We calculated the density and volume per atom for 12 crystals that contain gallium with PET-OMAD-S+D3(BJ) in UPET. The results are given in the table. Unlike the other columns, the mean atomic mass was not calculated but taken from the chemical formula.

```
crystal        structure  density (g/cm³)  mean atomic mass (u)  volume per atom (Å³)
AlGa3P4            P-43m              3.8                    45                  19.7
GaP          zinc blende              4.3                    50                  19.5
Ga2B3P5             Imm2              3.8                    33                  14.1
Sc2GaN3           I4/mmm              5.4                    34                  10.4
Al2Ga2AsP3          Amm2              3.7                    45                  20.3
GaInP2              P3m1              4.6                    62                  22.1
Al2GaIn2As5          R3m              5.0                    73                  24.2
GaIn4As5              Cm              5.7                    90                  26.3
AlGaIn2N4            R3m              6.1                    48                  12.9
Al2Ga3InN6          P3m1              5.6                    38                  11.5
AlGaO3               R32              5.3                    29                   9.0
Y2Sc4GaInN8           Pm              5.9                    41                  11.6
```

The volume per atom was largest for GaIn4As5 and smallest for AlGaO3, with values of 26.3 Å³ and 9.0 Å³. When the crystals were compared by volume per atom and by mean atomic mass, a larger volume per atom was mostly matched by a higher mean atomic mass. For Ga2B3P5 compared with Al2Ga3InN6, the tendency was reversed. The volume per atom was 14.1 Å³ against 11.5 Å³, while the mean atomic mass was 33 u against 38 u, so Ga2B3P5 had the larger volume per atom and still the lower mean atomic mass. We split the table into the 3 crystals that contain arsenic and the others. The mean volume per atom was 23.6 Å³ for the first group and 14.5 Å³ for the second. The calculations said nothing about whether every one of these crystals can be synthesised. Some are known only as predictions.